**Net spin moment per atom and formation energy of crystals that contain yttrium**

For 9 crystals that contain yttrium I computed the net spin moment per atom and formation energy with PBE in VASP 6.6.1, and the results are collected in the table below.

| crystal | net moment per atom (μB) | formation energy (eV/atom) |
|---|---|---|
| Y3NiC4 (Immm) | 0.00 | -0.24 |
| Y3CoAu5 (R-3) | 0.16 | -0.65 |
| Y3Co13Si2 (P6/mmm) | 0.81 | -0.27 |
| YNi4Ge2 (P4_2/mnm) | 0.00 | -0.53 |
| Y10MnCd3 (P6_3/mmc) | 0.00 | -0.15 |
| YFe4Ge2 (Pnnm) | 1.18 | -0.33 |
| Y2Co12Ge7 (P-6) | 0.15 | -0.33 |
| Y3Al2Fe6 (Im-3m) | 0.93 | -0.18 |
| YAl2GaNi (Pnma) | 0.00 | -0.59 |

The 3 crystals that contain nickel have a mean net spin moment per atom of 0.00 μB, against 0.54 μB for the rest. The formation energy does not follow the net spin moment per atom in any clear way in this set.